The minimum optical phonon frequency and lattice parameter a in this table were calculated for 10 crystals of space group Pmn2_1 with PBE. The calculations were run in Quantum ESPRESSO.

| crystal | min. optical phonon at Γ (cm⁻¹) | a (Å) |
|---|---|---|
| InHO2 | 102.0 | 3.3363 |
| MnCdS2 | 46.1 | 4.0995 |
| In2AsN | 37.0 | 3.8704 |
| AlHO2 | 271.4 | 2.8670 |
| Cd2SeS | 39.2 | 4.2911 |
| Zr2SiPb | 56.1 | 3.9908 |
| InAlN2 | 101.6 | 3.3217 |
| ZnCdTe2 | 28.9 | 4.5069 |
| Al2SeS | 63.0 | 3.7497 |
| MgZnO2 | 107.7 | 3.2916 |

- In general, the minimum optical phonon frequency tends to be lower where the lattice parameter a is larger, though not in every case.
- Not every pair follows the pattern. For MnCdS2 and In2AsN, the lattice parameters a are 4.0995 Å and 3.8704 Å, so MnCdS2 has the larger lattice parameter a, yet the minimum optical phonon frequencies are 46.1 cm⁻¹ and 37.0 cm⁻¹, and the minimum optical phonon frequency of MnCdS2 is the higher one.
- For the 3 crystals in the table that contain oxygen, the mean minimum optical phonon frequency comes to 160.4 cm⁻¹. The remaining crystals have a mean of 53.1 cm⁻¹.
- The minimum optical phonon frequency ranges from 28.9 cm⁻¹ for ZnCdTe2 to 271.4 cm⁻¹ for AlHO2.